## Effective electron mass and band gap for a set of crystals that contain lithium

This table holds 10 crystals that contain lithium. For each one it gives the effective electron mass and band gap, as calculated with r2SCAN in Quantum ESPRESSO. Before these calculations, all structures had been relaxed with PBE.

<table>
<tr><th>crystal</th><th>electron mass (mₑ)</th><th>band gap (eV)</th></tr>
<tr><td>Li4S3O (P3m1)</td><td>0.57</td><td>0.9</td></tr>
<tr><td>Li2TaNbS6 (R3)</td><td>0.54</td><td>1.0</td></tr>
<tr><td>BaSrLiReO6 (F-43m)</td><td>1.05</td><td>2.1</td></tr>
<tr><td>Ba2LiReO6 (Fm-3m)</td><td>1.07</td><td>2.2</td></tr>
<tr><td>LiAgI2O6 (P3)</td><td>1.14</td><td>2.4</td></tr>
<tr><td>CsLi3O2 (P-3m1)</td><td>0.50</td><td>2.4</td></tr>
<tr><td>Li2TiO3 (C2/c)</td><td>1.05</td><td>3.0</td></tr>
<tr><td>Ba2LiAgF6 (Fm-3m)</td><td>0.52</td><td>3.3</td></tr>
<tr><td>LiIO3 (P6_3)</td><td>0.90</td><td>4.0</td></tr>
<tr><td>BaLiF3 (cubic perovskite)</td><td>0.60</td><td>7.4</td></tr>
</table>

The effective electron mass does not follow the band gap in any clear way here. Group the crystals that contain oxygen. There are 7 of them, with a mean effective electron mass of 0.90 mₑ. The others average 0.55 mₑ. The effective electron mass is largest for LiAgI2O6 (1.14 mₑ) and smallest for CsLi3O2 (0.50 mₑ). These calculations do not show whether all of these crystals can be made. Some of them exist only on paper.